### Crystals of space group Ima2: transverse speed of sound and formation energy

Listed below are 6 crystals of space group Ima2, each with its transverse speed of sound and formation energy, all calculated with PET-OMat-S as implemented in UPET.

\begin{tabular}{lrr}
\hline
crystal & transverse speed of sound (km/s) & formation energy (eV/atom) \\
\hline
CoSnPb & 1.857 & 0.147 \\
NbCoMo & 2.852 & -0.076 \\
Li2AlGaGe2 & 3.507 & -0.289 \\
MnFeB & 4.164 & -0.338 \\
InCuSe2 & 1.912 & -0.413 \\
K2NaAlAsP & 2.510 & -0.567 \\
\hline
\end{tabular}

CoSnPb stands at the upper end of the range, with a formation energy of 0.147 eV/atom, and K2NaAlAsP at the lower end, with −0.567 eV/atom. The table offers no clear connection between the formation energy of a crystal and its transverse speed of sound.